Results for crystals of space group P4/mmm: formation energy, mean nearest-neighbour distance and elastic constant C11

Using GPAW at the r2SCAN level, we calculated the formation energy, mean nearest-neighbour distance and elastic constant C11 of 9 crystals of space group P4/mmm. The values are listed below.

| crystal | formation energy (eV/atom) | mean nearest-neighbour distance (Å) | C11 (GPa) |
|---|---|---|---|
| HfTaC2 | −0.951 | 2.27 | 572.29 |
| NaPb | −0.230 | 3.33 | 56.94 |
| GeSnS2 | −0.243 | 2.80 | 107.36 |
| HfTaGe2 | −0.299 | 2.65 | 228.71 |
| RbTlH2 | 0.166 | 2.98 | 55.38 |
| TaNbSi2 | −0.148 | 2.57 | 257.92 |
| MnIn2 | −0.048 | 2.81 | 106.95 |
| HfTaSi2 | −0.317 | 2.61 | 228.52 |
| MnGa2 | −0.170 | 2.53 | 206.72 |

At the top of the range for elastic constant C11 is HfTaC2, with 572.29 GPa. At the bottom is RbTlH2, with 55.38 GPa. As the elastic constant C11 becomes higher, the mean nearest-neighbour distance mostly becomes smaller, with some exceptions. The trend does not hold everywhere. Compare HfTaGe2 and MnGa2, with an elastic constant C11 of 228.71 GPa and 206.72 GPa respectively. Although HfTaGe2 has the higher elastic constant C11, its mean nearest-neighbour distance of 2.65 Å is larger than the 2.53 Å found for MnGa2. The 4 crystals that contain tantalum have a mean elastic constant C11 of 321.86 GPa, compared with 106.67 GPa for the others.